### Record of maximum atomic spin moment, defect formation energy and gap between filled and empty levels for point defects in crystals that contain fluorine

This entry records the maximum atomic spin moment, defect formation energy and gap between filled and empty levels of 7 point defects in crystals that contain fluorine. The values came from PBE calculations run in the unnamed code.

```
crystal     crystal structure                                       defect  max. spin moment of an atom (μB)  defect formation energy (eV)  gap between filled and empty levels (eV)
LiF                 rock salt                 Li vacancy, cell of 53 atoms                              0.08                           6.6                                      0.00
SrCa2F6                I4/mmm   F vacancy (10-fold site), cell of 35 atoms                              0.03                           6.5                                      0.59
Ba3CaCl4F4               I4mm  Cl vacancy (13-fold site), cell of 23 atoms                              0.02                           4.4                                      0.39
Cs4PtIrF12              P-3m1   Cs vacancy (site 2 of 2), cell of 35 atoms                              0.70                           4.4                                      0.00
ZnCdCu2F8                Cccm   Cu vacancy (site 2 of 2), cell of 23 atoms                              0.36                           3.8                                      0.00
NaSb3F10                 P6_3            Cu interstitial, cell of 29 atoms                              0.06                           2.7                                      0.20
CaF2                 fluorite                  F vacancy, cell of 23 atoms                              0.03                           0.7                                      0.61
```

In most cases, a crystal with a larger gap between filled and empty levels showed a smaller maximum atomic spin moment. The F vacancy in CaF2 and the Cl vacancy in Ba3CaCl4F4 were one exception. Although the F vacancy in CaF2 had the larger gap between filled and empty levels (0.61 eV, against 0.39 eV for the Cl vacancy in Ba3CaCl4F4), its maximum atomic spin moment of 0.03 μB was larger than the 0.02 μB of the Cl vacancy in Ba3CaCl4F4.

The defects were neutral. Their energies were taken with atoms exchanged with the pure elements.